Crystals that contain tellurium: density and mean nearest-neighbour distance

We calculate the density and mean nearest-neighbour distance of 10 crystals that contain tellurium. We use PET-OMat-S and run the calculations in UPET 0.3.1. The table below shows the results. The column of mean atomic mass needs no calculation. The formula determines it.

```
crystal             mean atomic mass (u)  density (g/cm³)  mean nearest-neighbour distance (Å)
Zn4TeSeS2 (Cm)                     66.53              4.8                                 2.42
Zn3CdTeSeS2 (Pmm2)                 72.41              4.9                                 2.47
Cd4TeS3 (P3m1)                     84.18              4.9                                 2.60
Zn5Te4Se (Imm2)                    91.63              5.4                                 2.60
Ge7Te3Se3S (Cm)                    82.87              5.4                                 2.63
Ge3Te2Se (P-3m1)                   92.01              6.0                                 2.93
SnSb2Te4 (I-4m2)                  124.66              6.0                                 3.05
Ti2Te3 (P-31c)                     95.71              6.2                                 2.79
CdSn2TeSe2 (Imm2)                 105.90              6.2                                 2.93
Pb2TeS (Pmmm)                     143.51              7.6                                 3.07
```

- Crystals with a higher mean atomic mass mostly have a higher density as well.
- Ti2Te3 has a mean atomic mass of 95.71 u and a density of 6.2 g/cm³. SnSb2Te4 has a higher mean atomic mass, 124.66 u. Its density, 6.0 g/cm³, is nonetheless lower. This pair goes against the trend.
- Group the crystals. Those that contain zinc (3 of them) average 5.0 g/cm³ in density. The remaining ones average 6.0 g/cm³.
- The density of Pb2TeS is 7.6 g/cm³. This is the highest value here. The lowest value belongs to Zn4TeSeS2, at 4.8 g/cm³.